# Crystals of space group P3m1: mean nearest-neighbour distance and elastic constant C33

We calculated the mean nearest-neighbour distance and elastic constant C33 of 7 crystals of space group P3m1 with PBE+D3(BJ), using VASP, and collect the values below.

| crystal | mean nearest-neighbour distance (Å) | C33 (GPa) |
|---|---|---|
| ScGaO3 | 1.93 | 68.60 |
| AgSbI4 | 3.05 | 51.73 |
| LaGaTe3 | 2.84 | 45.14 |
| NbSnSe2S2 | 2.58 | 44.75 |
| Ga4Te3S | 2.52 | 39.30 |
| PtAsBr | 2.56 | 28.23 |
| Mg2IBr3 | 2.72 | 22.98 |

No crystal in the table exceeds the elastic constant C33 of ScGaO3, and none falls below that of Mg2IBr3. Knowing the elastic constant C33 of a crystal here says little about its mean nearest-neighbour distance. Crystals that contain gallium (3 in the table) reach a mean elastic constant C33 of 51.01 GPa, compared with 36.92 GPa for the rest.